# Computed band gaps of crystals of space group P6_3/mmc

This table lists the band gaps of 14 crystals of space group P6_3/mmc, as calculated with r2SCAN in GPAW 26.7.0. Relaxation of the structures had been done with PBEsol in advance. Unlike the other columns, the mean atomic mass comes directly from the formula.

```
crystal	band gap (eV)	mean atomic mass (u)
In2Pt3	0.00	163.0
HfW3C2	0.00	125.7
CaIn2	0.00	89.9
CaTe	2.28	83.8
BaNiS3	0.00	58.4
Ba3ReH7	0.42	55.0
Na3Sb	1.02	47.7
FeSi	0.00	42.0
GaCuO2	1.27	41.3
CuF	0.00	41.3
LiAgF2	2.22	38.2
Ca3ReH7	1.62	28.5
AlN	4.04	20.5
LiO	2.86	11.5
```

In most cases, the crystals whose mean atomic mass is higher have a smaller band gap. Not every pair follows this. For CaTe, the mean atomic mass is higher than for CuF (83.8 u against 41.3 u), but the band gap is larger (2.28 eV against 0.00 eV).